## Crystals of space group P3m1 that contain sulfur: minimum direct gap and lattice parameter a

For 13 crystals of space group P3m1 that contain sulfur, the minimum direct gap and lattice parameter a were calculated at the PBE level using SIESTA 5.4.2. The results are collected in the following table.

| crystal | minimum direct gap (eV) | a (Å) |
|---|---|---|
| Zn3BeS4 | 2.7 | 3.76 |
| MgZnHgS3 | 1.0 | 4.06 |
| MgZn3S4 | 2.3 | 3.91 |
| Zn4Te2SeS | 0.4 | 4.16 |
| ScCuS2 | 1.6 | 3.76 |
| Zn3CdSe2S2 | 1.4 | 4.02 |
| Cd3Hg5S8 | 0.2 | 4.20 |
| Zn6TeSeS4 | 0.3 | 3.96 |
| CdZnS2 | 1.5 | 3.99 |
| CdHgSeS | 0.1 | 4.30 |
| ZnHgSeS | 0.5 | 4.16 |
| Mg2Zn3Hg3S8 | 0.6 | 4.06 |
| LaAgSO | 0.3 | 4.22 |

Averaged over the 5 crystals that contain mercury, the lattice parameter a is 4.16 Å, compared with 3.97 Å for the remaining crystals. As a rule, though not without exception, a crystal with a larger lattice parameter a has a smaller minimum direct gap. An exception: MgZnHgS3 has a larger lattice parameter a than Zn6TeSeS4 (4.06 Å and 3.96 Å), but the minimum direct gap of MgZnHgS3, 1.0 eV, is larger than that of Zn6TeSeS4, 0.3 eV.